The band gaps tabulated here were calculated for 9 crystals of three elements. The calculations used evGW0@r2SCAN and were run in VASP 6.6.1. The geometries used here are not relaxed with the same method as the properties. They come from an earlier relaxation with PBEsol. The mean atomic mass listed here requires no calculation beyond averaging the atomic masses in the formula.

| crystal | structure | mean atomic mass (u) | band gap (eV) |
|---|---|---|---|
| ScBN2 | P3m1 | 20.9 | 3.210 |
| HgSnS2 | P3m1 | 95.9 | 1.220 |
| LiMgBi | half-Heusler | 80.1 | 1.435 |
| CsNa2As | Heusler | 63.5 | 1.774 |
| Zn2GeO4 | spinel | 38.2 | 3.966 |
| KHS | Pmc2_1 | 24.1 | 6.144 |
| Cs2PtCl6 | Fm-3m | 74.8 | 5.038 |
| CsNa2P | Heusler | 52.5 | 2.098 |
| NaHS | Pmc2_1 | 18.7 | 6.080 |

In terms of band gap, KHS (6.144 eV) and HgSnS2 (1.220 eV) mark the two ends of the range. Crystals with a larger band gap tend, on the whole, to have a lower mean atomic mass. An exception is Cs2PtCl6 compared with ScBN2: although the band gap of Cs2PtCl6 is larger (5.038 eV against 3.210 eV), its mean atomic mass is higher (74.8 u against 20.9 u).